Electron affinity, ionisation energy and band gap in films with (001) faces

Below are 7 films with (001) faces. For each, the electron affinity, ionisation energy and band gap are given. The values come from PW91 calculations in SIESTA. The geometries come from an earlier relaxation with PBE.

| crystal | crystal structure | film | electron affinity (eV) | ionisation energy (eV) | band gap (eV) |
|---|---|---|---|---|---|
| ZnP2O6(001) | C2/c | 4.7 Å | 5.22 | 8.101 | 2.9 |
| AgReO4(001) | I4_1/a | 5.8 Å | 4.97 | 7.450 | 2.5 |
| ZnWO4(001) | P2/c | 7.5 Å | 4.68 | 7.377 | 2.7 |
| Nb3N5(001) | Cmcm | 10.3 Å | 3.76 | 4.614 | 0.9 |
| Ta3N5(001) | Cmcm | 10.3 Å | 3.57 | 4.719 | 1.1 |
| LiAlO2(001) | P4_12_12 | 4.7 Å | 2.64 | 6.154 | 3.5 |
| ScN(001) | rock salt | 4.5 Å | 2.64 | 3.131 | 0.5 |

LiAlO2(001) has the largest band gap in the table, 3.5 eV. ScN(001) has the smallest band gap, 0.5 eV. The band gap and the ionisation energy tend to rise together. A larger band gap usually comes with a higher ionisation energy. An exception: LiAlO2(001) has a larger band gap than AgReO4(001) (3.5 eV against 2.5 eV). Its ionisation energy is lower all the same (6.154 eV against 7.450 eV). Crystals that contain oxygen: 4 entries, mean band gap 2.9 eV. All others: mean band gap 0.8 eV.